**Crystals that contain sulfur, computed elastic constant C13 and density**

This table covers 11 crystals that contain sulfur. The columns give elastic constant C13 and density, calculated with PET-OMAD-S in UPET 0.3.1.

| crystal | structure | C13 (GPa) | density (g/cm³) |
|---|---|---|---|
| K3SbS3 | R3c | 10.10 | 2.756 |
| ZrSF2 | P4/mmm | 14.11 | 3.187 |
| CdHg5Te3S3 | P3m1 | 32.89 | 7.410 |
| Cd4Hg4TeSe4S3 | R3m | 37.11 | 6.682 |
| MgCd3Se2S2 | P3m1 | 39.10 | 4.676 |
| Li2CuPS4 | I-4 | 42.09 | 2.696 |
| Cd7SeS6 | R3m | 42.80 | 4.981 |
| BeCd3Se2S2 | P3m1 | 44.66 | 5.006 |
| Cd6SeS5 | P-3m1 | 55.56 | 6.274 |
| ZnBeS2 | P-4m2 | 64.71 | 3.470 |
| TiZnCuAgS4 | I-4 | 67.55 | 4.369 |

CdHg5Te3S3 has the highest density in the table, 7.410 g/cm³. The lowest density belongs to Li2CuPS4, with 2.696 g/cm³. Sorting by elastic constant C13 gives no clear order in the density.

Li2CuPS4 and Cd7SeS6 have nearly the same elastic constant C13, 42.09 GPa and 42.80 GPa. Their density differs clearly: 2.696 g/cm³ against 4.981 g/cm³. 6 crystals contain cadmium. Their mean density is 5.838 g/cm³. For the others it is 3.296 g/cm³.